Below are the density of states near the Fermi level and maximum atomic spin moment of 14 point defects in crystals that contain manganese. They were calculated with the unnamed code, using r2SCAN. Before these calculations, the structures had been relaxed with PBEsol.

```
crystal     crystal structure                                                                 defect  DOS within 0.4 eV of the Fermi level (states/eV per atom)  max. spin moment of an atom (μB)
Mn2SeS                   C2/m  Br-doped, +3.6% biaxial strain in the (11-20) plane, cell of 36 atoms                                                       0.27                              4.30
MnNi2Sb               Heusler                                             Ge-doped, cell of 32 atoms                                                       0.49                              3.86
Mn2Ni3Pt3                P4mm      Ni-on-Pt antisite (next to 4 Mn, 4 Ni and 4 Pt), cell of 32 atoms                                                       0.59                              3.78
MnFeNiPt                 P4mm                                           Mn vacancy, cell of 31 atoms                                                       0.59                              3.76
Mn3AlNi4                Im-3m                                    Mn-on-Ni antisite, cell of 32 atoms                                                       0.57                              3.67
Mn2IrGe                 F-43m                                                                 25% Sb                                                       0.80                              3.51
Mn2CoIrGe2              P-6m2                                             Cu-doped, cell of 36 atoms                                                       0.49                              3.51
MnSb                NiAs type                                             Ni-doped, cell of 32 atoms                                                       0.45                              3.46
MnAlFeAu                F-43m                                             Co-doped, cell of 32 atoms                                                       0.52                              3.38
MnCuO2                   C2/m                                             Mg-doped, cell of 36 atoms                                                       0.15                              3.32
LaMn2Ge2               I4/mmm                                             In-doped, cell of 25 atoms                                                       0.73                              3.32
MnCo2Si               Heusler                                             Hg-doped, cell of 32 atoms                                                       0.35                              3.13
MgMnMo2N4               P-3m1                                             Cu-doped, cell of 32 atoms                                                       0.28                              2.49
BaMn2P2                I4/mmm                                             Se-doped, cell of 25 atoms                                                       0.56                              1.87
```

In these results, maximum atomic spin moment and density of states near the Fermi level did not appear to be related in any clear way.